### Films that contain strontium compared by electron affinity and minimum direct gap

For 7 films that contain strontium, electron affinity and minimum direct gap were calculated with r2SCAN, using VASP. The results are collected below. The calculations start from structures that had already been relaxed with LDA.

| crystal | crystal structure | film | electron affinity (eV) | minimum direct gap (eV) |
|---|---|---|---|---|
| SrCa2S3(001) | – | 9 Å, Ca at the surface | 2.34 | 2.960 |
| SrO(110) | rock salt | 5.4 Å | 1.38 | 1.488 |
| BaSrSnO4(001) | – | 13 Å, Sr at the surface | 1.26 | 3.515 |
| SrPb2S3(001) | – | 9 Å, Pb at the surface | 3.18 | 1.408 |
| SrAgAs(11-20) | P6_3/mmc | 6.7 Å | 3.89 | 0.164 |
| Ba2SrS3(001) | – | 9 Å, Ba at the surface | 1.37 | 2.314 |
| SrS(001) | rock salt | 14.8 Å | 1.94 | 2.770 |

The minimum direct gap ranges from 0.164 eV for SrAgAs(11-20) to 3.515 eV for BaSrSnO4(001). Most crystals with a larger electron affinity have a smaller minimum direct gap, with some exceptions. The trend does not always hold. SrCa2S3(001) has a larger electron affinity than SrO(110) (2.34 eV against 1.38 eV), yet its minimum direct gap is larger: 2.960 eV compared with 1.488 eV.